### Crystals of four elements: calculated volume per atom and maximum zone-centre phonon frequency without LO shift

In the table below are the volume per atom and maximum zone-centre phonon frequency without LO shift of 12 crystals of four elements. These values were not taken from elsewhere but calculated by us with PBEsol+D3(BJ) in GPAW 26.7.0.

<table>
<tr><th>crystal</th><th>structure</th><th>volume per atom (Å³)</th><th>max. phonon at Γ, no LO shift (cm⁻¹)</th></tr>
<tr><td>Al2InBP4</td><td>P3m1</td><td>18.91</td><td>690.0</td></tr>
<tr><td>GaBSbP</td><td>P3m1</td><td>18.64</td><td>685.4</td></tr>
<tr><td>KLiSnN2</td><td>P-4m2</td><td>16.41</td><td>577.6</td></tr>
<tr><td>BeCdSeS</td><td>P3m1</td><td>19.81</td><td>530.4</td></tr>
<tr><td>AlInAsP</td><td>R3m</td><td>23.38</td><td>429.8</td></tr>
<tr><td>AlTlAsP</td><td>R3m</td><td>24.10</td><td>424.8</td></tr>
<tr><td>Al2Se2BrCl</td><td>Pmm2</td><td>21.29</td><td>395.5</td></tr>
<tr><td>AlInSbP</td><td>Pmm2</td><td>26.08</td><td>389.7</td></tr>
<tr><td>Li2Ga2TeSe3</td><td>C2</td><td>23.64</td><td>386.6</td></tr>
<tr><td>Zn4TeSe2S</td><td>P3m1</td><td>22.10</td><td>330.5</td></tr>
<tr><td>Ga4Te2SeS</td><td>P3m1</td><td>25.04</td><td>309.1</td></tr>
<tr><td>Cs2InAgBr6</td><td>Fm-3m</td><td>31.21</td><td>187.7</td></tr>
</table>

The maximum zone-centre phonon frequency without LO shift ranges from 187.7 cm⁻¹ for Cs2InAgBr6 up to 690.0 cm⁻¹ for Al2InBP4. As the maximum zone-centre phonon frequency without LO shift becomes higher, the volume per atom generally becomes smaller, though a few crystals may depart from this pattern.

This tendency does not hold everywhere. AlTlAsP has a higher maximum zone-centre phonon frequency without LO shift than Zn4TeSe2S (424.8 cm⁻¹ against 330.5 cm⁻¹), yet its volume per atom of 24.10 Å³ is larger than the 22.10 Å³ of Zn4TeSe2S. On average, the maximum zone-centre phonon frequency without LO shift is 342.1 cm⁻¹ among the 3 crystals that contain tellurium, compared with 479.0 cm⁻¹ among the rest of the table.